Reading a table of crystals that contain zirconium: effective electron mass, band gap and mean nearest-neighbour distance

For this exercise we take 6 crystals that contain zirconium and tabulate their effective electron mass, band gap and mean nearest-neighbour distance. Every value was calculated with LDA, using GPAW.

| crystal | structure | electron mass (mₑ) | band gap (eV) | mean nearest-neighbour distance (Å) |
|---|---|---|---|---|
| ZrPdSn | half-Heusler | 0.526 | 0.53 | 2.707 |
| Ba2ZrSi2O8 | P4bm | 0.508 | 4.31 | 1.816 |
| ZrHfNi2Sn2 | R3m | 0.507 | 0.47 | 2.586 |
| CaZrO3 | cubic perovskite | 0.488 | 3.31 | 2.192 |
| ZrSiC2 | P6_3mc | 0.452 | 0.76 | 1.957 |
| ZrTiGe2O6 | Fm-3m | 0.272 | 1.72 | 2.090 |

As a general tendency, where the band gap is larger, the mean nearest-neighbour distance is smaller. Compare CaZrO3 with ZrSiC2. The band gap of CaZrO3 is larger (3.31 eV against 0.76 eV), while its mean nearest-neighbour distance is larger (2.192 Å against 1.957 Å).